Calculated band gaps of crystals that contain selenium

The table below lists the band gaps of 6 crystals that contain selenium, which I calculated with PBE in FLEUR MaX-R8.1. These values rest on structures that had already been relaxed, using rev-vdW-DF2 rather than the present method. The mean atomic mass is taken from the formula, so it is not a calculated result like the rest of the table.

```
crystal,mean atomic mass (u),band gap (eV)
Hf2Te2SeS (P3m1),120.54,0.0
CuGeSb2Se5 (P3m1),86.06,0.0
ZrMoSe4 (P-6m2),83.84,0.0
W4Te7Se (P3m1),142.29,0.6
SnPbSeS (Amm2),109.24,0.7
GeSnSeS (Pmn2_1),75.59,0.8
```

A plot of mean atomic mass against band gap for these crystals would show no clear trend.